The table lists the volume per atom, density of states near the Fermi level and formation energy of 21 crystals that contain copper, calculated with PBEsol in GPAW 26.7.0.

```
crystal	volume per atom (Å³)	DOS within 0.2 eV of the Fermi level (states/eV per atom)	formation energy (eV/atom)
BaInCuH6 (F-43m)	12.6	0.13	-0.08
CuBiO2 (P4mm)	14.0	0.18	-0.73
Al3NiCu2 (P-3m1)	12.5	0.21	-0.37
NaInCu2O4 (Amm2)	11.7	0.24	-0.91
InCu (Imma)	17.1	0.27	0.08
Mg2CdCu (Heusler)	17.6	0.28	-0.06
Al4CuAg (Cmmm)	17.4	0.30	0.08
CoCuSiGe (Pm)	12.9	0.35	-0.22
CaCu2Bi2 (P-3m1)	24.0	0.36	-0.14
Al4CuRh (Cmmm)	16.4	0.40	-0.35
Cu3Sn (P-6m2)	15.1	0.42	0.29
Al3NiCu2 (Fmm2)	14.0	0.43	-0.16
SrMgCuP2 (P3m1)	20.5	0.47	-0.66
LuYCu6 (R-3m)	16.1	0.53	-0.15
Zr3Ga2Cu4 (P-62m)	15.7	0.55	-0.40
Zr2Cu (I4/mmm)	18.7	0.59	-0.15
ScCu2PS2 (I4/mmm)	17.9	0.73	-0.54
Cu3AsP (P-6m2)	16.9	0.74	0.22
CdCu3S4 (Amm2)	19.3	0.79	-0.22
Co2Ni3Cu3 (P-4m2)	10.8	1.20	0.09
CuF (zinc blende)	13.6	1.33	-0.70
```

Of all entries, CaCu2Bi2 has the largest volume per atom, at 24.0 Å³, and Co2Ni3Cu3 the smallest, at 10.8 Å³. Within this set of crystals, the density of states near the Fermi level cannot be inferred from the volume per atom, since no clear connection between the two is present.